We used MACE with MACE-MPA-0 to calculate the volume per atom and density of 17 crystals of space group Pm-3m. The table shows the values. The mean atomic mass follows directly from the formula and was not calculated.

```
crystal	volume per atom (Å³)	mean atomic mass (u)	density (g/cm³)
Ti4C3N	10.02	30.19	5.004
SiGe3C4	10.42	36.75	5.856
GaCo3N	10.54	52.11	8.213
GaFe3C	10.80	49.85	7.664
Zr3HfO8	11.30	48.35	7.104
Ca3MgF8	13.20	24.71	3.108
Ti3SnC	14.99	54.86	6.076
BaCd3O4	15.85	67.32	7.053
Sr3CaO4	16.78	45.87	4.540
Sr3PbO4	17.80	66.76	6.228
Ba3SrO4	20.87	70.45	5.605
Na4Cl3F	21.38	27.16	2.110
Er3InN	21.74	126.12	9.632
Y3InO	22.44	79.51	5.885
Y3SbC	23.32	80.10	5.704
BaCd3Se4	27.79	98.81	5.904
Cs3BrO	40.08	98.93	4.098
```

Of all entries, Cs3BrO has the largest volume per atom (40.08 Å³). Ti4C3N has the smallest (10.02 Å³). There is a tendency for the mean atomic mass to increase with the volume per atom. An exception is Na4Cl3F. Its volume per atom is larger than that of GaCo3N (21.38 Å³ against 10.54 Å³), but its mean atomic mass is lower: 27.16 u against 52.11 u. A second deviation occurs for Ca3MgF8 and SiGe3C4. Although the volume per atom of Ca3MgF8 is larger (13.20 Å³ against 10.42 Å³), its mean atomic mass is lower (24.71 u against 36.75 u). Na4Cl3F and Er3InN are close in volume per atom (21.38 Å³, 21.74 Å³) but not in mean atomic mass (27.16 u, 126.12 u).